Listed below are 15 crystals that contain rubidium together with their formation energy and minimum direct gap. All values were calculated with rev-vdW-DF2 using CP2K 2026.2.

```
crystal	structure	formation energy (eV/atom)	minimum direct gap (eV)
CsRbPdBr5Cl	Imm2	-1.3186	0.417
Rb2Pd3Se4	Fddd	-0.6650	0.870
Rb2LuTlCl6	P4/mmm	-1.9431	1.549
RbAuH2S2	Pm	-0.3926	0.998
CsRbTlBiCl6	F-43m	-1.5639	1.872
CsRbTlSbCl6	F-43m	-1.5090	1.347
Rb2PtF6	P-3m1	-2.2371	2.558
CsRbScTlCl6	F-43m	-2.0789	3.297
Rb2Pd3S4	Fddd	-0.8133	1.240
CsRbPdBr5F	Imm2	-1.4155	0.607
Rb2Pd3Te4	Fddd	-0.6086	0.441
Cs3RbBr4	Im-3m	-2.0892	4.128
Cs3RbF4	Im-3m	-2.6768	5.921
RbCaAs	P4/nmm	-0.8728	1.437
CsRbYTlCl6	F-43m	-2.1221	3.955
```

The minimum direct gap of Cs3RbF4, 5.921 eV, is the largest value in the table. At the other end, 0.417 eV is obtained for CsRbPdBr5Cl. In general, the minimum direct gap is smaller where the formation energy is higher. This does not hold for every pair. RbAuH2S2 has a higher formation energy than CsRbPdBr5Cl (−0.3926 eV/atom against −1.3186 eV/atom), but a larger minimum direct gap (0.998 eV against 0.417 eV). For Rb2Pd3S4 and CsRbPdBr5F, too, the tendency does not hold. The formation energy of Rb2Pd3S4 is higher (−0.8133 eV/atom against −1.4155 eV/atom), but a minimum direct gap of 1.240 eV is calculated for Rb2Pd3S4, which is larger than the 0.607 eV obtained for CsRbPdBr5F. Down the group, the minimum direct gap is found to decrease at each step (Rb2Pd3S4 1.240 eV, Rb2Pd3Se4 0.870 eV, Rb2Pd3Te4 0.441 eV).